Crystals of three elements: Debye temperature and mean nearest-neighbour distance

Here 16 crystals of three elements appear with their Debye temperature and mean nearest-neighbour distance, each computed with AM05 using SIESTA.

```
crystal   structure  elastic Debye temperature (K)  mean nearest-neighbour distance (Å)
CsK2P       Heusler                          177.1                                3.519
K4HI3         Pm-3m                          143.4                                3.487
InPbI3         Cmcm                           92.6                                3.247
Ba3SnO        Pm-3m                          231.2                                2.942
MgCd2Te3     P6_3mc                          159.2                                2.828
MgSn2As2       R-3m                          262.9                                2.793
Ge3SeS2       P-3m1                          379.4                                2.720
LiBiCl6         R-3                          157.0                                2.562
Hg3SeS2        Imm2                          177.2                                2.555
CuAg3Br4      P-43m                           98.2                                2.547
Al2SbP        P-4m2                          370.3                                2.486
Zn6Se5S        P3m1                          264.5                                2.412
NbCu3S4       P-43m                          306.2                                2.326
Ta3MoC4       Pm-3m                          618.6                                2.206
TaMoC2       P4/mmm                          633.7                                2.193
MgGeN2          R3m                          561.9                                1.892
```

A larger mean nearest-neighbour distance tends to go with a lower Debye temperature. Compare Ba3SnO with CuAg3Br4: Ba3SnO has the larger mean nearest-neighbour distance (2.942 Å versus 2.547 Å) but the higher Debye temperature (231.2 K versus 98.2 K). Of all entries, TaMoC2 reaches the highest Debye temperature (633.7 K), while InPbI3 stays at the lowest (92.6 K).